# Computed maximum zone-centre phonon frequency without LO shift and Young's modulus of crystals of space group P-6m2 that contain iridium

The table lists 10 crystals of space group P-6m2 that contain iridium with their maximum zone-centre phonon frequency without LO shift and Young's modulus, calculated with PET-OMAD-S in UPET.

<table>
<tr><th>crystal</th><th>max. phonon at Γ, no LO shift (cm⁻¹)</th><th>Young's modulus (GPa)</th></tr>
<tr><td>GaIr2Pb</td><td>183</td><td>92.52</td></tr>
<tr><td>NiIr3</td><td>260</td><td>397.55</td></tr>
<tr><td>NbIr6Mo</td><td>242</td><td>456.04</td></tr>
<tr><td>Ag6RhIr</td><td>210</td><td>135.81</td></tr>
<tr><td>TiNbIr6</td><td>254</td><td>425.11</td></tr>
<tr><td>CuIr3</td><td>237</td><td>389.09</td></tr>
<tr><td>TaNbIr6</td><td>217</td><td>441.97</td></tr>
<tr><td>GaIr2Sn</td><td>193</td><td>108.09</td></tr>
<tr><td>Pt6RhIr</td><td>201</td><td>182.45</td></tr>
<tr><td>GaIr2As</td><td>225</td><td>131.72</td></tr>
</table>

The Young's modulus and the maximum zone-centre phonon frequency without LO shift tend to rise together: a higher Young's modulus usually means a higher maximum zone-centre phonon frequency without LO shift. NbIr6Mo and NiIr3 go against this tendency: NbIr6Mo has the higher Young's modulus (456.04 GPa against 397.55 GPa), yet its maximum zone-centre phonon frequency without LO shift, 242 cm⁻¹, is lower than that of NiIr3, 260 cm⁻¹.

NiIr3 has the highest maximum zone-centre phonon frequency without LO shift in the table, 260 cm⁻¹, and GaIr2Pb the lowest, 183 cm⁻¹. Of the crystals listed, 3 contain gallium. Their mean maximum zone-centre phonon frequency without LO shift is 200 cm⁻¹, compared with 232 cm⁻¹ for the others.